Below are formation energy and band gap of 10 crystals of three elements, calculated with MS2 using GPAW.

| crystal | structure | formation energy (eV/atom) | band gap (eV) |
|---|---|---|---|
| Na3LiCl4 | P-43m | −1.88 | 5.67 |
| BaHfN2 | P4/nmm | −1.36 | 1.37 |
| Fe2NiPt | P4/mmm | −0.15 | 0.00 |
| TaAlPt | half-Heusler | −0.62 | 0.58 |
| NaLi3H4 | Pm-3m | −0.40 | 3.98 |
| GaCuO2 | P6_3/mmc | −1.32 | 0.76 |
| V2AlRe | Heusler | −0.19 | 0.00 |
| TaGaPt | half-Heusler | −0.58 | 1.02 |
| NbCo2Ir | P4/mmm | −0.35 | 0.00 |
| MgCu2Ge | Heusler | −0.04 | 0.00 |

The formation energy and the band gap tend to move in opposite directions: higher formation energy, smaller band gap. NaLi3H4 breaks the pattern relative to GaCuO2, with a higher formation energy (−0.40 eV/atom vs −1.32 eV/atom) but a larger band gap (3.98 eV vs 0.76 eV).